Calculated values of Fermi velocities, crystals that contain indium

The table lists the Fermi velocities of 6 crystals that contain indium, calculated with PBE in FLEUR. Geometries come from a prior relaxation with r2SCAN. Mean atomic masses are taken from the chemical formulas, not from the calculations.

```
crystal                mean Fermi velocity (×10⁵ m/s)  mean atomic mass (u)
InS (wurtzite)                                    4.0                    73
In2CO (P3m1)                                      4.3                    64
InAlSb2 (Amm2)                                    7.2                    96
InPd (WC type)                                    7.5                   111
InAuBi (half-Heusler)                             8.0                   174
GaInSb2 (C222)                                   10.6                   107
```

Crystals with a higher mean atomic mass tend to have a higher Fermi velocity as well, though not without exception. One exception is InS compared with In2CO. Its mean atomic mass of 73 u exceeds the 64 u of In2CO, while its Fermi velocity of 4.0 ×10⁵ m/s is lower than the 4.3 ×10⁵ m/s of In2CO. Of the crystals in the table, GaInSb2 has the highest Fermi velocity, at 10.6 ×10⁵ m/s, and InS has the lowest Fermi velocity, at 4.0 ×10⁵ m/s.